Calculations with RPBE in SIESTA 5.4.2 were performed for 6 crystals that contain silicon, and the resulting degree of spin polarisation near the Fermi level and density of states near the Fermi level are collected in the table below. All calculations were performed on structures previously relaxed with PBEsol. The mean atomic mass is included for reference. It is obtained from the formula, not from the calculations.

```
crystal            degree of spin polarisation (%)  mean atomic mass (u)  DOS within 0.2 eV of the Fermi level (states/eV per atom)
MnFe2Si (Heusler)                             97.7                    49                                                       0.98
YMnSi (P4/nmm)                                45.0                    57                                                       0.72
Co3PtSiS2 (R-3m)                               4.7                    66                                                       0.70
HfCoNiSi2 (I-4m2)                              6.4                    70                                                       0.59
Mn2CdSi (P4/mmm)                              39.6                    63                                                       0.55
MnFePdSi (F-43m)                              70.2                    61                                                       0.37
```

As a rule, the crystals with the higher mean atomic mass are those with the lower degree of spin polarisation near the Fermi level. This does not hold for HfCoNiSi2 and Co3PtSiS2. The mean atomic mass of HfCoNiSi2 is higher (70 u against 66 u), but its degree of spin polarisation near the Fermi level is higher (6.4 % against 4.7 %).